# Computed volume per atom, Young's modulus and elastic constant C44 of crystals that contain oxygen

Below are the volume per atom, Young's modulus and elastic constant C44 of 6 crystals that contain oxygen. All values come from r2SCAN+SOC calculations run in the unnamed plane-wave code.

```
crystal	structure	volume per atom (Å³)	Young's modulus (GPa)	C44 (GPa)
SiO2	P4_12_12	14.340	64.63	75.4
WO3	ReO3 type	13.663	350.72	74.9
ReO3	ReO3 type	13.148	351.91	74.9
TcO3	ReO3 type	13.002	321.06	73.3
MoO3	ReO3 type	13.604	313.26	68.7
GeO2	P4_12_12	14.719	54.54	46.7
```

The volume per atom mostly decreases as the Young's modulus increases, with some exceptions. WO3 is an exception to this: its Young's modulus is higher than that of TcO3 (350.72 GPa against 321.06 GPa), yet its volume per atom is larger (13.663 Å³ against 13.002 Å³). Across the table, GeO2 is at the top end of the volume per atom range with 14.719 Å³, and TcO3 is at the bottom end with 13.002 Å³.